# Poisson's ratio and minimum optical phonon frequency of crystals of space group P3m1, calculated values

Here are the Poisson's ratio and minimum optical phonon frequency of 8 crystals of space group P3m1. None of these values is taken from experiment: each comes from my own r2SCAN calculation in GPAW.

| crystal | Poisson's ratio | min. optical phonon at Γ (cm⁻¹) |
|---|---|---|
| Hg3TeS2 | 0.3849 | 11 |
| MgHg2S3 | 0.3738 | 23 |
| ZnCdHgSe3 | 0.3540 | 23 |
| ZnCd2Te2Se | 0.3325 | 30 |
| Zn3HgTe4 | 0.3005 | 23 |
| TiSiC2 | 0.2982 | 100 |
| GaInAs2 | 0.2688 | 50 |
| SiGe | 0.2051 | 62 |

Among these crystals, the Poisson's ratio of Hg3TeS2 is highest, at 0.3849, while that of SiGe is lowest, at 0.2051. Crystals with a higher minimum optical phonon frequency mostly have a lower Poisson's ratio. I note an exception in ZnCd2Te2Se and Zn3HgTe4: ZnCd2Te2Se has the higher minimum optical phonon frequency (30 cm⁻¹, against 23 cm⁻¹ for Zn3HgTe4), while its Poisson's ratio of 0.3325 is higher than the 0.3005 of Zn3HgTe4.